Elastic constant C12, longitudinal speed of sound and elastic constant C44 computed for crystals that contain manganese

Below are calculated values of the elastic constant C12, longitudinal speed of sound and elastic constant C44 for 10 crystals that contain manganese, obtained with SevenNet-l3i5 in SevenNet 0.13.0.

| crystal | structure | C12 (GPa) | longitudinal speed of sound (km/s) | C44 (GPa) |
|---|---|---|---|---|
| MnS | rock salt | 14.95 | 4.908 | 34 |
| MnAlPb | P4/nmm | 22.69 | 3.029 | 23 |
| Mg4MnS5 | P3m1 | 48.16 | 5.974 | 16 |
| Na2MnZnO4 | P-6m2 | 64.25 | 5.001 | 33 |
| MnFeNi2 | P-6m2 | 103.46 | 5.809 | 53 |
| MnCo9Pt2 | P-3m1 | 120.79 | 5.135 | 72 |
| Mn6FeNi | Pm-3 | 138.55 | 6.340 | 69 |
| Mn3Ga | Pm-3n | 168.34 | 6.170 | 67 |
| V2MnFe | P4/mmm | 228.29 | 6.358 | 36 |
| Mn3Pd | Cu3Au type | 272.95 | 6.411 | 84 |

There is a general tendency for the elastic constant C12 to be higher where the longitudinal speed of sound is higher. A counterexample is Mg4MnS5, whose longitudinal speed of sound (5.974 km/s) is higher than that of MnCo9Pt2 (5.135 km/s) but whose elastic constant C12 (48.16 GPa) is lower than the value for MnCo9Pt2 (120.79 GPa). Across the table, the elastic constant C12 ranges from 14.95 GPa for MnS to 272.95 GPa for Mn3Pd. A similar longitudinal speed of sound, 6.340 km/s for Mn6FeNi and 6.411 km/s for Mn3Pd, does not mean a similar elastic constant C12 here: the values are 138.55 GPa and 272.95 GPa.